Calculated mean nearest-neighbour distance and surface energy of films with (111) faces

The table lists the mean nearest-neighbour distance and surface energy of 8 films with (111) faces, calculated with PET-MAD-S 1.6+D3(BJ) in UPET 0.3.1.

| crystal | crystal structure | film | mean nearest-neighbour distance (Å) | surface energy (J/m²) |
|---|---|---|---|---|
| Mg2Ge(111) | antifluorite | 3.7 Å | 2.702 | 0.8 |
| CaCl2(111) | fluorite | 7.6 Å | 2.888 | 0.3 |
| Cs2SnI6(111) | Fm-3m | 13.3 Å | 3.125 | 0.1 |
| Li2S(111) | antifluorite | 9.9 Å | 2.418 | 0.6 |
| SrF2(111) | fluorite | 13.3 Å | 2.484 | 0.5 |
| Ag2O(111) | Pn-3m | 10.9 Å | 2.052 | 0.8 |
| Cs2SnBr6(111) | Fm-3m | 6.2 Å | 2.871 | 0.2 |
| Li2Te(111) | antifluorite | 11.2 Å | 2.751 | 0.4 |

As a tendency, the mean nearest-neighbour distance is smaller where the surface energy is higher. The tendency does not hold for Mg2Ge(111) against Li2S(111). With a surface energy of 0.8 J/m² against 0.6 J/m², Mg2Ge(111) still has a mean nearest-neighbour distance of 2.702 Å, which is larger than the 2.418 Å of Li2S(111).